## Crystals of space group Pm compared by bulk modulus, volume per atom and maximum zone-centre phonon frequency without LO shift

For 6 crystals of space group Pm, the bulk modulus, volume per atom and maximum zone-centre phonon frequency without LO shift were calculated with SevenNet-l3i5 in SevenNet 0.13.0, and the results are collected below.

| crystal | bulk modulus (GPa) | volume per atom (Å³) | max. phonon at Γ, no LO shift (cm⁻¹) |
|---|---|---|---|
| ZnCd5Se5S | 47 | 28.136 | 247.9 |
| Mg3CdNi2Te6 | 37 | 29.997 | 268.7 |
| PtIrSiGe | 163 | 15.759 | 362.2 |
| Ni3PdSi2Ge2 | 144 | 13.658 | 366.0 |
| MgCd3Sn2O8 | 135 | 12.762 | 584.1 |
| LaLu2YO6 | 134 | 14.064 | 590.0 |

The maximum zone-centre phonon frequency without LO shift and the volume per atom largely run against each other: a higher maximum zone-centre phonon frequency without LO shift usually comes with a smaller volume per atom. One exception is Mg3CdNi2Te6, which has a higher maximum zone-centre phonon frequency without LO shift than ZnCd5Se5S (268.7 cm⁻¹ against 247.9 cm⁻¹) but a larger volume per atom (29.997 Å³ against 28.136 Å³).